### A look at band gaps in crystals that contain chromium

For 10 crystals that contain chromium, the band gaps listed here come from calculations with rSCAN, carried out in GPAW. All values refer to crystal structures that were relaxed beforehand with PBE. The mean atomic mass does not come from the calculations at all but simply from the composition in the formula.

```
crystal    structure  mean atomic mass (u)  band gap (eV)
K6CrRhF12       R-3m                 30.87          2.694
Cr4InCuS8      F-43m                 45.92          0.355
TiCr2Si6        C222                 35.60          0.000
Hf2CrN3        P-3m1                 75.17          0.000
Cr2F5           C2/c                 28.43          0.636
K6CrIrF12       R-3m                 35.34          2.933
Cr2AsP         P-6m2                 52.47          0.000
TiCr2Ge6        C222                 65.29          0.000
Cr4AlGaC2      P-6m2                 41.09          0.000
CrFe3O6           R3                 31.55          0.921
```

The band gap and the mean atomic mass tend to pull in opposite directions: where the band gap is larger, the mean atomic mass is usually lower. Not every crystal follows suit. Although K6CrIrF12 exceeds Cr2F5 in band gap, with 2.933 eV against 0.636 eV, its mean atomic mass of 35.34 u is higher than that of Cr2F5, which is 28.43 u.

These calculations say nothing about whether each crystal can be made in practice, and a few of them have so far existed only on paper.